Band gap, surface energy and ionisation energy for a set of films that contain rubidium

Consider 10 films that contain rubidium. For each of them, band gap, surface energy and ionisation energy were calculated with PBEsol, using GPAW 26.7.0, and the results are collected in the table.

| crystal | crystal structure | film | band gap (eV) | surface energy (J/m²) | ionisation energy (eV) |
|---|---|---|---|---|---|
| RbMo3Te3(0001) | P6_3/m | 9.1 Å | 0.2 | 0.8 | 4.308 |
| RbInS2(110) | I-42d | 10.4 Å | 2.1 | 0.4 | 5.148 |
| Rb4PdPtC4(010) | C2/m | 8.0 Å | 0.8 | 0.4 | 2.612 |
| CsRb3CuIrC4(11-20) | P3m1 | 10.9 Å | 0.7 | 0.3 | 1.927 |
| CsRbSnF6(11-20) | P3m1 | 9.3 Å | 5.1 | 0.3 | 8.139 |
| Cs5RbCl6(10-10) | P-3m1 | 4.2 Å | 3.7 | 0.2 | 4.929 |
| Rb2CdCl4(100) | I4/mmm | 13.0 Å | 3.1 | 0.2 | 6.207 |
| RbAuTe(001) | Pmma | 21.6 Å | 0.8 | 0.1 | 3.507 |
| CsRbSiI5Br(010) | Imm2 | 11.9 Å | 0.3 | 0.1 | 5.532 |
| RbSO2F(001) | P2_1/m | 6.8 Å | 4.4 | 0.1 | 6.319 |

At the top of the range stands CsRbSnF6(11-20), with a band gap of 5.1 eV. At the bottom stands RbMo3Te3(0001), with 0.2 eV. As a rule, though not without exceptions, a higher ionisation energy goes together with a larger band gap in this table. Compare CsRbSiI5Br(010) with Rb4PdPtC4(010). With 5.532 eV against 2.612 eV, CsRbSiI5Br(010) has the higher ionisation energy, and still its band gap is smaller: 0.3 eV against 0.8 eV. Likewise, compare RbMo3Te3(0001) with CsRb3CuIrC4(11-20). The ionisation energy of RbMo3Te3(0001) is higher (4.308 eV versus 1.927 eV), and still its band gap of 0.2 eV is smaller than that of CsRb3CuIrC4(11-20), which is 0.7 eV.